# Computed ionisation energy and electron affinity of films that contain hafnium

Using SIESTA with PBEsol, I obtained ionisation energy and electron affinity for 10 films that contain hafnium. These are listed in the table. For the structures, I used those obtained earlier by relaxation with r2SCAN.

```
crystal         crystal structure    film  ionisation energy (eV)  electron affinity (eV)
Y2HfO5(001)                  Cmcm  16.1 Å                    4.23                    0.68
BaHfAs2(11-20)               R-3m   4.0 Å                    3.62                    2.66
HfO2(010)                  Pca2_1  10.0 Å                    6.99                    3.39
ZrHfO4(010)                    Pc  15.1 Å                    6.88                    3.40
HfTiO4(001)                  C2/m  19.4 Å                    6.67                    3.53
HfNiGe(110)          half-Heusler   8.2 Å                    3.82                    3.73
HfMoO5(010)                    Cm   3.8 Å                    6.55                    4.12
ZrHfSe4(010)               P2_1/m   5.9 Å                    4.90                    4.29
HfNbNO3(100)                 P2_1  14.9 Å                    6.84                    4.34
Zr2HfS6(11-20)              P-3m1   9.4 Å                    5.18                    5.01
```

I find the largest electron affinity for Zr2HfS6(11-20) (5.01 eV) and the smallest for Y2HfO5(001) (0.68 eV). No clear connection between the ionisation energy and the electron affinity shows up in these results. Averaged over the 3 crystals that contain zirconium, the electron affinity is 4.23 eV, against 3.21 eV for the remaining ones.